## The degree of spin polarisation near the Fermi level, Fermi velocity and net spin moment per atom of crystals of two elements

Using FLEUR and LDA, I worked out the degree of spin polarisation near the Fermi level, Fermi velocity and net spin moment per atom of 15 crystals of two elements. The results are gathered in the table. All structures were first relaxed with PBEsol, and the calculations start from those.

```
crystal,degree of spin polarisation (%),mean Fermi velocity (×10⁵ m/s),net moment per atom (μB)
Fe2Ni (antifluorite),70.01,2.1,2.1
MnB2 (P6/mmm),2.35,4.7,0.5
FePd3 (Cu3Au type),46.49,2.8,1.0
PrAs (rock salt),98.12,0.3,1.0
Co3Au (Cu3Au type),74.54,3.3,1.2
ErP2 (P6/mmm),90.49,0.8,0.8
MnS (rock salt),27.76,5.3,1.9
FeCo2 (P-3m1),15.27,2.4,1.6
NiPt (P4/mmm),20.17,2.9,0.3
NiAu (R-3m),59.86,2.8,0.2
MnBi (NiAs type),10.50,4.5,1.6
MnAu (CsCl type),54.51,5.3,2.0
NiPd (WC type),79.36,2.2,0.5
MnSi (zinc blende),33.88,3.8,1.1
CoAg3 (Imm2),66.76,2.7,0.4
```

I see a general tendency for the degree of spin polarisation near the Fermi level to be lower when the Fermi velocity is higher. It is a tendency, not a law. The tendency does not hold for Co3Au compared with FeCo2. Although the Fermi velocity of Co3Au is higher (3.3 ×10⁵ m/s against 2.4 ×10⁵ m/s), its degree of spin polarisation near the Fermi level, 74.54 %, is higher than the 15.27 % of FeCo2. MnAu and NiPt also go against the trend. With 5.3 ×10⁵ m/s, the Fermi velocity of MnAu is higher than the 2.9 ×10⁵ m/s of NiPt, but its degree of spin polarisation near the Fermi level is higher, at 54.51 % compared with 20.17 %. Averaging the degree of spin polarisation near the Fermi level gives 25.80 % for the 5 crystals that contain manganese and 62.11 % for all the others.